**Table of shear modulus, longitudinal speed of sound and Poisson's ratio for crystals that contain gallium**

The table below gives the shear modulus, longitudinal speed of sound and Poisson's ratio of 10 crystals that contain gallium, as calculated with PET-OMat-S in UPET.

```
crystal       structure  shear modulus (GPa)  longitudinal speed of sound (km/s)  Poisson's ratio
Hf2GaRh            Pmmm                28.36                               3.778           0.4034
Sc3AlGa4As8          Pm                15.91                               4.285           0.3695
Ga2CoTe4          P-42m                14.19                               3.025           0.3024
Al3GaIn4As8       I-4m2                30.81                               4.515           0.2664
AlGa4InAs3P3         P1                38.55                               5.123           0.2507
Al2Ga2SbAs2P       Ama2                37.39                               5.131           0.2461
GaAlSb2          Pmn2_1                27.99                               4.205           0.2448
Al2Ga3As4P           Cm                40.66                               5.293           0.2425
Ga5AsP3N           Imm2                51.63                               5.745           0.2397
Ga4Si2SeS           I-4                36.40                               5.138           0.2373
```

A tendency can be seen for the longitudinal speed of sound to be lower where the Poisson's ratio is higher. An exception is seen with Al3GaIn4As8 and GaAlSb2: Al3GaIn4As8 has the higher Poisson's ratio (0.2664 against 0.2448), yet its longitudinal speed of sound (4.515 km/s) is higher than that of GaAlSb2 (4.205 km/s). The mean Poisson's ratio is 0.2447 among the 4 crystals that contain phosphorus and 0.3040 among the others. Of all crystals listed, Hf2GaRh has the highest Poisson's ratio, at 0.4034, and Ga4Si2SeS the lowest, at 0.2373.